Sheets that contain tellurium: calculated work function, net spin moment per atom and density of states near the Fermi level

Table 1 gives calculated values of work function, net spin moment per atom and density of states near the Fermi level for 6 sheets that contain tellurium. The calculations used LDA and were run in GPAW 26.7.0. Before these calculations, all structures had been relaxed with PBE+D3(BJ).

| crystal | form | work function (eV) | net moment per atom (μB) | DOS within 0.2 eV of the Fermi level (states/eV per atom) |
|---|---|---|---|---|
| VTe2 | single layer | 4.73 | 0.086 | 0.86 |
| FeTe | 2 layers | 4.41 | 1.005 | 0.79 |
| TiVTe4 | single layer | 4.87 | 0.178 | 0.65 |
| HfVTe4 | single layer | 5.04 | 0.224 | 0.61 |
| VRhGe2Te6 | 2 layers | 4.96 | 0.203 | 0.51 |
| NbFeTe3 | 2 layers | 4.94 | 0.359 | 0.46 |

Where the density of states near the Fermi level is higher, the work function is usually smaller. HfVTe4 runs against this tendency when compared with NbFeTe3. Its density of states near the Fermi level is higher, with 0.61 states/eV per atom as opposed to 0.46 states/eV per atom. Its work function, however, is larger, with 5.04 eV as opposed to 4.94 eV.